**Results for zinc-doped crystals that contain carbon: change in volume per atom, substitution energy and distance to the site's neighbours**

Below are 11 zinc-doped crystals that contain carbon. Their change in volume per atom, substitution energy and distance to the site's neighbours come from calculations with r2SCAN, run in the unnamed plane-wave code.

<table>
<tr><th>crystal</th><th>crystal structure</th><th>defect</th><th>change in volume (%)</th><th>substitution energy (eV)</th><th>mean distance to neighbours (Å)</th></tr>
<tr><td>CdCN2</td><td>R-3m</td><td>Zn-doped, cell of 32 atoms</td><td>-2.61</td><td>-0.1</td><td>2.22</td></tr>
<tr><td>NaIn2TlC2</td><td>P-6m2</td><td>Zn-doped, cell of 24 atoms</td><td>-0.63</td><td>1.0</td><td>3.61</td></tr>
<tr><td>GaMo2C</td><td>P6_3/mmc</td><td>Zn-doped, cell of 32 atoms</td><td>-0.27</td><td>0.3</td><td>2.91</td></tr>
<tr><td>Ti6AlInC2</td><td>P4/mmm</td><td>Zn-doped, cell of 40 atoms</td><td>-0.17</td><td>0.5</td><td>2.92</td></tr>
<tr><td>Ti3AlC</td><td>Pm-3m</td><td>Zn-doped, cell of 40 atoms</td><td>-0.17</td><td>0.4</td><td>2.94</td></tr>
<tr><td>Y3Ti3Al2C2</td><td>P4mm</td><td>Zn-doped, cell of 30 atoms</td><td>-0.11</td><td>0.5</td><td>3.15</td></tr>
<tr><td>TaC</td><td>rock salt</td><td>Zn-doped, cell of 54 atoms</td><td>-0.04</td><td>3.4</td><td>2.25</td></tr>
<tr><td>Ti10Ga6C</td><td>P-31m</td><td>Zn-doped, cell of 51 atoms</td><td>-0.04</td><td>1.0</td><td>2.83</td></tr>
<tr><td>Ti5Al2C3</td><td>R-3m</td><td>Zn-doped, cell of 40 atoms</td><td>-0.03</td><td>0.7</td><td>2.97</td></tr>
<tr><td>Nb2GaC</td><td>P6_3/mmc</td><td>Zn-doped, cell of 32 atoms</td><td>0.06</td><td>0.6</td><td>2.99</td></tr>
<tr><td>SiC</td><td>P3m1</td><td>Zn-doped, cell of 40 atoms</td><td>1.09</td><td>4.4</td><td>2.04</td></tr>
</table>

The change in volume per atom and the substitution energy tend to move together. A crystal with a larger change in volume per atom usually has a higher substitution energy as well. Not every pair fits. Compare Zn-doped Y3Ti3Al2C2 (change in volume per atom -0.11 %, substitution energy 0.5 eV) with Zn-doped NaIn2TlC2 (change in volume per atom -0.63 %, substitution energy 1.0 eV). The change in volume per atom is larger for Zn-doped Y3Ti3Al2C2, and yet the substitution energy is lower. Zn-doped SiC has the largest change in volume per atom in the table, 1.09 %. At the other end, Zn-doped CdCN2 has the smallest change in volume per atom, -2.61 %.